## Lattice parameter a, effective electron mass and formation energy: values for crystals of space group R3

Calculations with WC in SIESTA supplied the lattice parameter a, effective electron mass and formation energy shown below for 10 crystals of space group R3.

| crystal | a (Å) | electron mass (mₑ) | formation energy (eV/atom) |
|---|---|---|---|
| ScGa3O6 | 5.113 | 0.3 | −2.338 |
| ScGa2InSe6 | 6.684 | 0.1 | −0.765 |
| ScAlIn2O6 | 5.311 | 0.3 | −2.574 |
| ScGa2InS6 | 6.337 | 0.4 | −0.959 |
| ZnCdGe2O6 | 5.110 | 0.2 | −1.657 |
| Sc2AlInO6 | 5.255 | 0.5 | −2.990 |
| ScAlGa2O6 | 5.072 | 0.4 | −2.735 |
| GaInBi2O6 | 5.728 | 1.1 | −1.465 |
| GaIn2BiO6 | 5.556 | 0.5 | −1.546 |
| ScGa2InO6 | 5.213 | 0.3 | −2.293 |

Of the crystals listed, GaInBi2O6 has the largest effective electron mass, at 1.1 mₑ, and ScGa2InSe6 the smallest, at 0.1 mₑ. Within this set, knowing the formation energy of a crystal says little about its effective electron mass. For ScGa2InO6 0.3 mₑ, ScGa2InS6 0.4 mₑ, ScGa2InSe6 0.1 mₑ, where one element moves down its group, the effective electron mass shows no consistent trend. Among the entries, 7 crystals contain scandium. Their mean effective electron mass is 0.3 mₑ, while that of the others is 0.6 mₑ.